## Band gaps for crystals of two elements

I calculated the band gaps for 12 crystals of two elements with r2SCAN+rVV10, using VASP, and list the results below. Before these calculations, I relaxed all structures with PBE+D3(BJ). I did not calculate the mean atomic mass. It follows from the chemical formula.

| crystal | band gap (eV) | mean atomic mass (u) |
|---|---|---|
| SeS11 (C2) | 1.827 | 36 |
| TiS2 (Fd-3m) | 0.000 | 37 |
| TiS2 (P-3m1) | 0.000 | 37 |
| MgBr2 (R-3m) | 5.163 | 61 |
| SnO (Pmn2_1) | 1.528 | 67 |
| CuSe (rock salt) | 0.000 | 71 |
| ZrSe3 (P2_1/m) | 0.165 | 82 |
| Al2Te3 (P-3m1) | 0.000 | 87 |
| GaTe (P-6m2) | 0.424 | 99 |
| AsI3 (R-3) | 2.148 | 114 |
| ZrTe2 (P6_3/mmc) | 0.000 | 115 |
| CdTe (wurtzite) | 1.218 | 120 |

In this set, knowing the band gap of a crystal tells little about its mean atomic mass.